### Nitrogen interstitials compared by defect formation energy and maximum shift of a host atom

The table lists 6 nitrogen interstitials with their defect formation energy and maximum shift of a host atom. All values come from PBEsol calculations run in Quantum ESPRESSO.

| crystal | crystal structure | defect | defect formation energy (eV) | max. shift of a host atom (Å) |
|---|---|---|---|---|
| Ir | fcc | N interstitial, cell of 28 atoms | 3.395 | 0.205 |
| BaPd2 | cubic Laves | N interstitial, cell of 25 atoms | 1.117 | 0.223 |
| VC | rock salt | N interstitial, cell of 33 atoms | 4.192 | 0.284 |
| HfN | rock salt | N interstitial, cell of 33 atoms | 6.977 | 0.316 |
| Au2P3 | C2/m | N interstitial, cell of 31 atoms | 1.473 | 0.465 |
| WMo3N4 | P-6m2 | N interstitial, cell of 33 atoms | 2.987 | 0.496 |

The maximum shift of a host atom and the defect formation energy do not track each other here. Knowing one tells you little about the other. The N interstitial in WMo3N4 has the largest maximum shift of a host atom here, 0.496 Å. The N interstitial in Ir has the smallest, 0.205 Å.

The defects carry no charge. Their energies are given for exchange of atoms with the pure elements.